Calculations with PBEsol in Quantum ESPRESSO provided the work function and mean nearest-neighbour distance of 10 films that contain carbon, which are listed in the table below.

| crystal | crystal structure | film | work function (eV) | mean nearest-neighbour distance (Å) |
|---|---|---|---|---|
| ZrNbC2(11-20) | R-3m | 6.4 Å | 3.61 | 2.11 |
| ZrC(001) | rock salt | 7.0 Å | 3.87 | 2.28 |
| Hf5TiC6(100) | C2/m | 4.8 Å | 3.66 | 2.22 |
| Y2C(11-20) | R-3m | 10.7 Å | 2.77 | 2.33 |
| Zr5CN4(100) | C2/m | 9.3 Å | 3.70 | 2.17 |
| ScBC(11-20) | P6_3/mmc | 5.8 Å | 3.53 | 1.87 |
| Nb4C3(11-20) | R-3m | 6.2 Å | 3.72 | 2.08 |
| V2C(010) | Pbcn | 8.5 Å | 3.65 | 1.96 |
| HfNbCN(11-20) | P-6m2 | 5.6 Å | 2.96 | 2.10 |
| Hf4CN2(100) | I-4m2 | 6.8 Å | 3.04 | 2.20 |

The work function ranges from 2.77 eV for Y2C(11-20) to 3.87 eV for ZrC(001). The mean nearest-neighbour distance and the work function show no clear relation in this table.